Films with (010) faces: electron affinity, ionisation energy and band gap

The data set contains 13 films with (010) faces. For each, the electron affinity, ionisation energy and band gap were calculated with PBEsol, using SIESTA 5.4.2. The geometries used here were obtained from an earlier relaxation with r2SCAN.

```
crystal         crystal structure    film  electron affinity (eV)  ionisation energy (eV)  band gap (eV)
BaNiF4(010)                Cmc2_1   7.2 Å                    5.09                    5.67            0.6
TaVO5(010)                 P2_1/m   3.7 Å                    4.85                    6.66            1.8
SiO2(010)                      Cc   8.7 Å                    4.79                    6.46            1.7
AlGaIn2P4(010)                 Cm   6.0 Å                    4.77                    5.36            0.6
TaAsO(010)                 P2_1/c   5.6 Å                    4.61                    4.79            0.2
Nb2O5(010)                   Pmmn  12.8 Å                    4.51                    5.74            1.2
ZrHfSe4(010)               P2_1/m   4.0 Å                    4.37                    5.88            1.5
AlGaIn4N6(010)                 Cm  10.2 Å                    4.31                    5.05            0.7
ScInN2(010)                Pmc2_1   6.1 Å                    3.91                    5.19            1.3
Ga2InSb3(010)                Imm2  13.5 Å                    3.84                    4.42            0.6
AlGa2As3(010)              Cmc2_1   6.9 Å                    3.69                    5.09            1.4
BaSnS2(010)                P2_1/c  12.1 Å                    1.75                    3.65            1.9
ScAlN2(010)                    Cm  15.2 Å                    1.60                    4.27            2.7
```

Crystals with a larger electron affinity tend to have a higher ionisation energy as well, although the relation is not strict. AlGaIn2P4(010) and ZrHfSe4(010) run against the tendency: with an electron affinity of 4.77 eV against 4.37 eV, AlGaIn2P4(010) has the larger electron affinity, whereas its ionisation energy, 5.36 eV against 5.88 eV, is lower.